The table gives formation energy and minimum direct gap for 11 crystals that contain sulfur, calculated with PBEsol in Quantum ESPRESSO. The column of mean atomic mass needs no calculation, only the formula.

| crystal | formation energy (eV/atom) | mean atomic mass (u) | minimum direct gap (eV) |
|---|---|---|---|
| Mg7SeS6 (Imm2) | -1.3881 | 32 | 2.81 |
| Na3AsS4 (I-42m) | -0.6952 | 34 | 2.24 |
| Mg5Zn2S7 (Immm) | -1.2194 | 34 | 1.24 |
| YAlS3 (Imma) | -1.5113 | 42 | 1.15 |
| Mg5TeSeS3 (Imm2) | -1.2351 | 42 | 1.94 |
| Zn7SeS6 (Imm2) | -0.7982 | 52 | 1.76 |
| ZnAg2GeS4 (I-4) | -0.3995 | 60 | 0.81 |
| Li3VTe3S (R3m) | -0.6832 | 61 | 1.21 |
| TaCu3S4 (I-42m) | -0.5476 | 62 | 0.71 |
| BaSr2S3 (P-3m1) | -2.1769 | 68 | 2.44 |
| Cd4TeSeS2 (P-4m2) | -0.5203 | 90 | 0.36 |

The minimum direct gap ranges from 0.36 eV for Cd4TeSeS2 to 2.81 eV for Mg7SeS6. A higher formation energy tends to go with a smaller minimum direct gap, though not in every case. Na3AsS4 goes against this. Its formation energy is higher than that of YAlS3 (-0.6952 eV/atom against -1.5113 eV/atom), yet its minimum direct gap is larger (2.24 eV against 1.15 eV). For Na3AsS4 and Li3VTe3S the formation energy is nearly equal, -0.6952 eV/atom against -0.6832 eV/atom, whilst the minimum direct gap is 2.24 eV against 1.21 eV.